The table lists the distance to the site's neighbours and substitution energy of 7 point defects in crystals that contain silver, as calculated with PBEsol in the unnamed code.

```
crystal,crystal structure,defect,mean distance to neighbours (Å),substitution energy (eV)
SmCu4Ag,F-43m,"Pb-doped, cell of 24 atoms",3.033,0.02
YMgAg,P-62m,"Cu-doped, cell of 27 atoms",2.958,0.35
Ga2Ag2TeSe3,Fmm2,"Pb-doped, cell of 32 atoms",2.954,0.98
Ag3BiTe4,C2/m,"S-doped, cell of 24 atoms",2.788,-0.01
AlAgS2,P3m1,"Hg-doped, cell of 36 atoms",2.656,3.56
GaAgSe2,I-42d,"Cd-doped, cell of 40 atoms",2.603,0.85
ZnCuAgSnSe4,I-4,"Hf-doped, cell of 32 atoms",2.528,-1.81
```

Within this set, the distance to the site's neighbours gives no clear indication of the substitution energy. The largest distance to the site's neighbours in the table is found for Pb-doped SmCu4Ag (3.033 Å), the smallest for Hf-doped ZnCuAgSnSe4 (2.528 Å). The defects are neutral, and their energies refer to atoms exchanged with the pure elements.